For 12 lanthanum vacancies in crystals that contain oxygen, maximum gap near the Fermi level and maximum shift of a host atom were calculated with PBEsol using VASP. The results are tabulated below.

```
crystal     crystal structure                                                               defect  max. gap near the Fermi level (eV)  max. shift of a host atom (Å)
LaYO3                    P2/m                                         La vacancy, cell of 29 atoms                               3.325                          1.768
LaCeO3                   P3m1                                         La vacancy, cell of 29 atoms                               2.501                          0.782
La4Se3O4                 Amm2                           La vacancy (site 1 of 3), cell of 32 atoms                               1.057                          0.683
La2Ti2SiO9               C2/m                           La vacancy (7-fold site), cell of 27 atoms                               1.752                          0.599
KLaO2                    R-3m                                         La vacancy, cell of 27 atoms                               4.120                          0.421
LaNbO4                 I4_1/a                                         La vacancy, cell of 23 atoms                               3.728                          0.413
La2SeO2                 P-3m1                                         La vacancy, cell of 29 atoms                               2.227                          0.383
LaCuO2                   R-3m                                         La vacancy, cell of 31 atoms                               2.412                          0.320
La5YO9                     R3                           La vacancy (site 3 of 3), cell of 29 atoms                               3.938                          0.264
LaCuSO                 P4/nmm  La vacancy, +1% biaxial strain in the (001) plane, cell of 31 atoms                               1.973                          0.223
LaCuSeO                P4/nmm                                         La vacancy, cell of 31 atoms                               1.863                          0.222
LaGaO3                   R-3c                                         La vacancy, cell of 29 atoms                               3.282                          0.196
```

The maximum gap near the Fermi level and the maximum shift of a host atom show no clear relation in this table.